Lattice parameter b and minimum optical phonon frequency across crystals of space group Imma that contain oxygen, as calculated

The lattice parameter b and minimum optical phonon frequency shown for these 18 crystals of space group Imma that contain oxygen are calculated values, obtained with PBEsol in the unnamed plane-wave code.

```
crystal    b (Å)  min. optical phonon at Γ (cm⁻¹)
LuScZr2O7  7.269                           -166.5
Zn2SnO4    6.243                             73.5
LuZr2AlO7  7.273                           -276.8
PbZrO3     8.157                            -58.0
InGaZnO4   6.181                             86.7
MgGaInO4   6.199                             93.2
LiTaTeO6   7.237                           -241.8
Cd2SnO4    6.472                             58.0
KNbWO6     7.331                           -136.1
ScZnAlO4   6.047                            129.3
LuYZr2O7   7.348                            -30.4
LiPTeO6    6.980                            143.1
SrZrO3     8.135                             72.9
GaInCdO4   6.405                             94.3
Ca2SnO4    6.639                            109.6
LaHfNO2    8.295                            -87.0
ZnAlInO4   6.115                             97.8
MgCoGeO4   5.880                            142.4
```

- The highest minimum optical phonon frequency in the table belongs to LiPTeO6, at 143.1 cm⁻¹, and the lowest minimum optical phonon frequency to LuZr2AlO7, at -276.8 cm⁻¹.
- In most rows, lattice parameter b and minimum optical phonon frequency pull in opposite directions: a larger lattice parameter b usually comes with a lower minimum optical phonon frequency.
- One pair that goes against it is LiPTeO6 and InGaZnO4. Although LiPTeO6 has the larger lattice parameter b, 6.980 Å compared with 6.181 Å, its minimum optical phonon frequency of 143.1 cm⁻¹ is higher than the 86.7 cm⁻¹ of InGaZnO4.
- The same holds for SrZrO3 compared with LiTaTeO6. Although SrZrO3 has a larger lattice parameter b (8.135 Å versus 7.237 Å), its minimum optical phonon frequency of 72.9 cm⁻¹ is higher than the value of -241.8 cm⁻¹ for LiTaTeO6.
- The lattice parameter b of LuZr2AlO7 is 7.273 Å, almost that of LuYZr2O7, 7.348 Å. Their minimum optical phonon frequencies, -276.8 cm⁻¹ and -30.4 cm⁻¹, are clearly apart.

Imaginary phonon frequencies appear in the table as negative numbers. Any such entry means the structure, as shown, is not stable.